In this section we turn to 6 crystals that contain cadmium, whose net spin moment per atom and mean nearest-neighbour distance were calculated with PBE using Quantum ESPRESSO 7.5 and are set out in the table below.

```
crystal      structure  net moment per atom (μB)  mean nearest-neighbour distance (Å)
MnCdS2           I-42d                       0.0                                 2.43
CdNiSe2            R3m                       0.3                                 2.43
Ti2MnCdO6           R3                       0.5                                 1.95
CdCoO2          P4/mmm                       0.8                                 2.25
Mn2Cd2Te3Se       P3m1                       1.2                                 2.89
CdFe2O4         spinel                       1.4                                 2.08
```

The mean nearest-neighbour distance and the net spin moment per atom of these crystals do not appear to be related in any clear way.